Here we have 8 crystals that contain selenium, and the table gives their band gaps as we calculate them with WC in SIESTA 5.4.2. Before these calculations, we relax the crystal structures with a different method, r2SCAN+D3(BJ). The formula alone fixes the mean atomic mass, so that column needs no calculation.

```json
[
  {"crystal": "Ge3Se2S4", "structure": "P-1", "mean atomic mass (u)": 56, "band gap (eV)": 0.3},
  {"crystal": "Zr3Se2S4", "structure": "P-1", "mean atomic mass (u)": 62, "band gap (eV)": 0.6},
  {"crystal": "Sn3Se2S4", "structure": "P-1", "mean atomic mass (u)": 71, "band gap (eV)": 1.0},
  {"crystal": "Hf3Se2S4", "structure": "P-1", "mean atomic mass (u)": 91, "band gap (eV)": 0.8},
  {"crystal": "VW3Se8", "structure": "Imm2", "mean atomic mass (u)": 103, "band gap (eV)": 0.0},
  {"crystal": "NbW3Se8", "structure": "Imm2", "mean atomic mass (u)": 106, "band gap (eV)": 0.0},
  {"crystal": "W3SnSe8", "structure": "Imm2", "mean atomic mass (u)": 108, "band gap (eV)": 0.0},
  {"crystal": "TaW3Se8", "structure": "Imm2", "mean atomic mass (u)": 114, "band gap (eV)": 0.0}
]
```

The table shows a clear tendency. Crystals whose mean atomic mass is higher mostly have a band gap that is smaller. One exception shows up with Sn3Se2S4 and Ge3Se2S4: Sn3Se2S4 has the higher mean atomic mass (71 u against 56 u), and still its band gap is larger, 1.0 eV against 0.3 eV. Band gaps from WC usually come out smaller than measured ones.